**Calculated formation energy and net spin moment per atom for crystals of three elements**

Calculations with PBEsol in Quantum ESPRESSO give the formation energy and net spin moment per atom of the 16 crystals of three elements shown in the table. Note on the columns: the mean atomic mass is obtained from the formula, not from the calculations.

| crystal | structure | mean atomic mass (u) | formation energy (eV/atom) | net moment per atom (μB) |
|---|---|---|---|---|
| NbV3O8 | C2/m | 31.14 | −2.519 | 0.333 |
| MgMnO2 | R-3m | 27.81 | −1.982 | 1.250 |
| ZrV3N4 | Cmmm | 37.51 | −1.318 | 0.081 |
| Fe2Sb2O7 | C2/m | 42.47 | −1.106 | 0.751 |
| NiAsO3 | R3c | 36.32 | −0.849 | 0.347 |
| VMnSi2 | P2_1 | 40.51 | −0.514 | 0.189 |
| FeNiB2 | Cm | 34.04 | −0.400 | 0.007 |
| Ti2MnFe | P4/mmm | 51.63 | −0.381 | 0.128 |
| AlFeCo2 | Cmmm | 50.17 | −0.311 | 1.246 |
| FeCo2B | Pnma | 46.13 | −0.241 | 1.154 |
| V3Sb2Se3 | P-62m | 79.16 | −0.185 | 0.453 |
| Co5IrW2 | Amm2 | 106.82 | −0.136 | 0.193 |
| VMnSb2 | P-3m1 | 87.35 | 0.006 | 1.063 |
| Ni2PdPt | R3m | 104.72 | 0.031 | 0.502 |
| FeCoCu | P3m1 | 59.44 | 0.120 | 1.232 |
| CaMg9Fe2 | P6/mmm | 30.88 | 0.172 | 0.352 |

Plotting the net spin moment per atom against the formation energy for these entries gives no recognizable trend. The mean net spin moment per atom is 0.956 μB over the 4 crystals that contain cobalt and 0.455 μB over the rest.